**Computed electron affinity, mean nearest-neighbour distance and ionisation energy across films that contain nitrogen**

Collected below are 17 films that contain nitrogen and their electron affinity, mean nearest-neighbour distance and ionisation energy, each value the result of a PBEsol calculation in VASP.

| crystal | crystal structure | film | electron affinity (eV) | mean nearest-neighbour distance (Å) | ionisation energy (eV) |
|---|---|---|---|---|---|
| Y2Sc3N5(110) | I4/mmm | 4.7 Å | 2.67 | 2.1646 | 3.03 |
| LuN(001) | rock salt | 7.0 Å | 3.07 | 2.2805 | 3.31 |
| Ca2IN(11-20) | R-3m | 3.8 Å | 1.95 | 2.4640 | 3.39 |
| Sc2In3N5(110) | – | 8 Å, Sc at the surface | 3.60 | 2.1866 | 3.64 |
| Sc3InN4(010) | C2/m | 8.0 Å | 3.38 | 2.1417 | 3.81 |
| Sc3Ga2N5(100) | C2/m | 13.5 Å | 3.52 | 2.0657 | 4.35 |
| CuSi2N3(110) | Cmc2_1 | 9.5 Å | 2.55 | 1.7352 | 4.74 |
| ScAl2InN4(11-20) | P3m1 | 5.0 Å | 3.58 | 1.8953 | 4.78 |
| In3As2N(100) | Imm2 | 4.0 Å | 3.73 | 2.2485 | 5.28 |
| ZnSiN2(11-20) | R-3m | 8.5 Å | 4.00 | 1.8439 | 5.34 |
| In5P3N2(100) | Imm2 | 3.9 Å | 3.94 | 2.2386 | 5.47 |
| AlN(110) | – | 11 Å, Al at the surface | 3.06 | 1.8564 | 5.62 |
| Al2GaN3(010) | Imm2 | 9.4 Å | 3.47 | 1.8579 | 5.69 |
| Sn3N4(0001) | P6_3/m | 8.6 Å | 5.74 | 2.0113 | 5.79 |
| GaB2N3(100) | Imm2 | 5.4 Å | 3.57 | 1.5577 | 5.91 |
| TaNO(001) | C2/m | 6.4 Å | 4.18 | 1.9315 | 6.06 |
| GaNO4(100) | I-4 | 9.1 Å | 4.62 | 1.4285 | 7.69 |

By and large, the larger the electron affinity, the higher the ionisation energy. Not every pair fits. With an electron affinity of 3.60 eV, Sc2In3N5(110) is ahead of AlN(110) at 3.06 eV, but its ionisation energy of 3.64 eV is lower than the 5.62 eV of AlN(110). GaNO4(100) tops the list for ionisation energy with 7.69 eV, while Y2Sc3N5(110) comes last with 3.03 eV. With an electron affinity of 3.60 eV against 3.57 eV, Sc2In3N5(110) and GaB2N3(100) are close in that respect. Their ionisation energies are not, at 3.64 eV and 5.91 eV. Split the table in two. The 5 crystals that contain scandium average 3.92 eV in ionisation energy, the remainder 5.36 eV.